Crystals that contain oxygen: minimum direct gaps

The minimum direct gaps of 9 crystals that contain oxygen were calculated with HSE06 in VASP 6.6.1, and the results are collected in the following table. The crystal structures used here had previously been relaxed with PBEsol. No calculation is needed for the mean atomic mass, which follows from the composition given by the formula.

```
crystal     structure  minimum direct gap (eV)  mean atomic mass (u)
ScAlIn2O6       P-6m2                     4.15                    40
SrZrSeO2       P4/mmm                     3.39                    58
SrCaZrTiO6      F-43m                     4.00                    36
YGa2InO6           R3                     4.34                    44
CO2            P6_322                     8.01                    15
BaZr2O5          C2/m                     4.98                    50
SrLaAlO4         I4mm                     4.84                    45
KTaO3             R-3                     6.29                    54
NaSbO3            R-3                     4.66                    39
```

No clear relation between mean atomic mass and minimum direct gap is apparent in this table. No crystal in the table exceeds the minimum direct gap of CO2 (8.01 eV), and none falls below that of SrZrSeO2 (3.39 eV).